**Computed formation energy, band gap on the k-point mesh and volume per atom of crystals of four elements**

We calculated the formation energy, band gap on the k-point mesh and volume per atom of 8 crystals of four elements with PBE+U, using VASP, and collected the results in the table below. Zero stands for any gap under 0.1 eV. The mean atomic mass in the table comes straight from the formula, not from the calculations.

| crystal | structure | formation energy (eV/atom) | gap on the k-point mesh (eV) | volume per atom (Å³) | mean atomic mass (u) |
|---|---|---|---|---|---|
| KHf2FeF11 | Cm | -3.75 | 4.64 | 15.7 | 44 |
| Sr3VFeO7 | I4mm | -2.73 | 0.00 | 13.2 | 40 |
| Cs3TbV2O8 | P2_1/m | -2.72 | 3.39 | 20.1 | 56 |
| Sr3CrCdO6 | R-3c | -2.57 | 1.21 | 14.3 | 48 |
| Mg2MnCr2O8 | Pmn2_1 | -2.32 | 0.58 | 10.7 | 26 |
| CsFePtF5 | Imma | -2.28 | 1.06 | 17.9 | 60 |
| Mn3Ag2SnO8 | Cmc2_1 | -1.54 | 0.17 | 12.4 | 45 |
| Ni2HgAs2O8 | Fddd | -1.34 | 1.22 | 13.4 | 46 |

As a rule of thumb for this table, the higher the mean atomic mass, the larger the volume per atom, although the trend is not strict. One exception is Ni2HgAs2O8 compared with KHf2FeF11: Ni2HgAs2O8 has the higher mean atomic mass of the two (46 u against 44 u), yet its volume per atom is smaller (13.4 Å³ against 15.7 Å³). For the volume per atom, the range runs from 10.7 Å³ for Mg2MnCr2O8 up to 20.1 Å³ for Cs3TbV2O8.